## Calculated electron affinity and band gap of films that contain aluminium

The table below lists the electron affinity and band gap of 7 films that contain aluminium. All values were calculated with PBE in CP2K. We took the structures as relaxed with PBEsol and did not relax them again.

| crystal | crystal structure | film | electron affinity (eV) | band gap (eV) |
|---|---|---|---|---|
| AlN(10-10) | wurtzite | 16.2 Å | 2.89 | 2.8 |
| AlBP2(11-20) | P3m1 | 7.0 Å | 4.16 | 1.2 |
| Al3InAs4(010) | Cm | 8.2 Å | 3.98 | 1.2 |
| AlIn2N3(010) | Imm2 | 20.3 Å | 4.50 | 0.6 |
| AlIn2SbP2(010) | Imm2 | 10.6 Å | 4.24 | 0.4 |
| GaAlAs2(11-20) | R3m | 6.0 Å | 4.90 | 0.2 |
| AlInCu2O4(010) | C2/m | 7.6 Å | 4.29 | 0.2 |

The mean band gap is 0.6 eV for the 4 crystals that contain indium and 1.4 eV for all others. The electron affinity and the band gap tend to move in opposite directions here: a larger electron affinity usually comes with a smaller band gap. Compare AlIn2N3(010) with AlIn2SbP2(010). Although AlIn2N3(010) has the larger electron affinity (4.50 eV versus 4.24 eV), its band gap of 0.6 eV is larger than the 0.4 eV of AlIn2SbP2(010).